We used SIESTA 5.4.2 with AM05 to calculate the transverse speed of sound, longitudinal speed of sound and volume per atom of 9 elemental crystals. The table shows the values.

| crystal | transverse speed of sound (km/s) | longitudinal speed of sound (km/s) | volume per atom (Å³) |
|---|---|---|---|
| C (diamond) | 12.108 | 17.9 | 5.66 |
| Si (Cmcm) | 4.709 | 8.2 | 21.79 |
| Cr (bcc) | 4.273 | 7.9 | 11.14 |
| Si (I4_1/amd) | 4.102 | 7.7 | 14.96 |
| Co (fcc) | 3.427 | 6.4 | 10.38 |
| Fe (bcc) | 3.395 | 6.3 | 10.76 |
| Ti (hcp) | 2.984 | 6.1 | 16.86 |
| Ge (diamond) | 3.117 | 5.2 | 23.60 |
| Sn (diamond) | 2.030 | 3.6 | 35.65 |

There is a tendency for the longitudinal speed of sound to increase with the transverse speed of sound. An exception is Ge. Its transverse speed of sound is higher than that of Ti (3.117 km/s against 2.984 km/s), but its longitudinal speed of sound is lower: 5.2 km/s against 6.1 km/s. The longitudinal speed of sound is highest for C and lowest for Sn.